This data set contains 10 crystals of space group P3m1 that contain phosphorus. For each, SevenNet with SevenNet-l3i5 provides the calculated estimated Vickers hardness, maximum zone-centre phonon frequency without LO shift, lattice parameter a and elastic constant C13.

```json
[
  {"crystal": "AlGa3Sb3P", "estimated Vickers hardness (GPa)": 3.10, "max. phonon at Γ, no LO shift (cm⁻¹)": 309.9, "a (Å)": 4.2390, "C13 (GPa)": 28.74},
  {"crystal": "In6As5P", "estimated Vickers hardness (GPa)": 3.47, "max. phonon at Γ, no LO shift (cm⁻¹)": 310.8, "a (Å)": 4.3486, "C13 (GPa)": 31.09},
  {"crystal": "Ga3AsP2", "estimated Vickers hardness (GPa)": 5.43, "max. phonon at Γ, no LO shift (cm⁻¹)": 340.5, "a (Å)": 3.9437, "C13 (GPa)": 34.28},
  {"crystal": "Al2Ga4As3P3", "estimated Vickers hardness (GPa)": 5.03, "max. phonon at Γ, no LO shift (cm⁻¹)": 385.4, "a (Å)": 3.9679, "C13 (GPa)": 35.14},
  {"crystal": "Al2In4As3P3", "estimated Vickers hardness (GPa)": 4.52, "max. phonon at Γ, no LO shift (cm⁻¹)": 391.5, "a (Å)": 4.1800, "C13 (GPa)": 35.19},
  {"crystal": "AlGa4InP6", "estimated Vickers hardness (GPa)": 5.55, "max. phonon at Γ, no LO shift (cm⁻¹)": 391.1, "a (Å)": 3.9393, "C13 (GPa)": 37.19},
  {"crystal": "Al6As5P", "estimated Vickers hardness (GPa)": 4.93, "max. phonon at Γ, no LO shift (cm⁻¹)": 413.6, "a (Å)": 4.0225, "C13 (GPa)": 39.08},
  {"crystal": "AlB2SbP2", "estimated Vickers hardness (GPa)": 8.64, "max. phonon at Γ, no LO shift (cm⁻¹)": 652.8, "a (Å)": 3.5449, "C13 (GPa)": 39.12},
  {"crystal": "Al3AsP2", "estimated Vickers hardness (GPa)": 5.72, "max. phonon at Γ, no LO shift (cm⁻¹)": 414.4, "a (Å)": 3.9385, "C13 (GPa)": 44.67},
  {"crystal": "GaB2SbP2", "estimated Vickers hardness (GPa)": 8.30, "max. phonon at Γ, no LO shift (cm⁻¹)": 646.1, "a (Å)": 3.5695, "C13 (GPa)": 47.41}
]
```

The maximum zone-centre phonon frequency without LO shift and the elastic constant C13 tend to rise together: a higher maximum zone-centre phonon frequency without LO shift usually comes with a higher elastic constant C13. Al2In4As3P3 breaks the pattern relative to AlGa4InP6. Its maximum zone-centre phonon frequency without LO shift is higher (391.5 cm⁻¹ against 391.1 cm⁻¹), while its elastic constant C13 is lower (35.19 GPa against 37.19 GPa).